## Calculated density, mean nearest-neighbour distance and lattice parameter b of crystals of space group Immm

The table lists the density, mean nearest-neighbour distance and lattice parameter b of 9 crystals of space group Immm, calculated with PET-OMAD-S+D3(BJ) in UPET 0.3.1. Mean atomic mass is derived from composition and is not a calculated result.

```json
[
  {"crystal": "Hf3GeO8", "mean atomic mass (u)": 61, "density (g/cm³)": 8.9, "mean nearest-neighbour distance (Å)": 1.965, "b (Å)": 6.6403},
  {"crystal": "Hf2GeSnO8", "mean atomic mass (u)": 56, "density (g/cm³)": 8.2, "mean nearest-neighbour distance (Å)": 1.962, "b (Å)": 6.6158},
  {"crystal": "GeSn3O8", "mean atomic mass (u)": 46, "density (g/cm³)": 6.8, "mean nearest-neighbour distance (Å)": 1.959, "b (Å)": 6.5883},
  {"crystal": "Ti3GeO8", "mean atomic mass (u)": 29, "density (g/cm³)": 4.8, "mean nearest-neighbour distance (Å)": 1.909, "b (Å)": 6.3880},
  {"crystal": "Si3GeO8", "mean atomic mass (u)": 24, "density (g/cm³)": 4.8, "mean nearest-neighbour distance (Å)": 1.775, "b (Å)": 5.9617},
  {"crystal": "Mg6SnTe3S4", "mean atomic mass (u)": 55, "density (g/cm³)": 4.4, "mean nearest-neighbour distance (Å)": 2.624, "b (Å)": 5.5995},
  {"crystal": "LiC", "mean atomic mass (u)": 9, "density (g/cm³)": 1.4, "mean nearest-neighbour distance (Å)": 1.702, "b (Å)": 4.7592},
  {"crystal": "YIn2N3", "mean atomic mass (u)": 60, "density (g/cm³)": 7.8, "mean nearest-neighbour distance (Å)": 2.308, "b (Å)": 4.7527},
  {"crystal": "YSc4N5", "mean atomic mass (u)": 34, "density (g/cm³)": 4.9, "mean nearest-neighbour distance (Å)": 2.217, "b (Å)": 4.5268}
]
```

The mean nearest-neighbour distance is largest for Mg6SnTe3S4 and smallest for LiC, at 2.624 Å and 1.702 Å. Mean atomic mass and mean nearest-neighbour distance tend to rise together: a higher mean atomic mass mostly means a larger mean nearest-neighbour distance.

Hf3GeO8 and Mg6SnTe3S4 run against the tendency. Hf3GeO8 has the higher mean atomic mass, 61 u against 55 u, yet the smaller mean nearest-neighbour distance, 1.965 Å against 2.624 Å. Hf2GeSnO8 and Mg6SnTe3S4 are close in mean atomic mass, at 56 u and 55 u, yet far apart in mean nearest-neighbour distance, at 1.962 Å and 2.624 Å.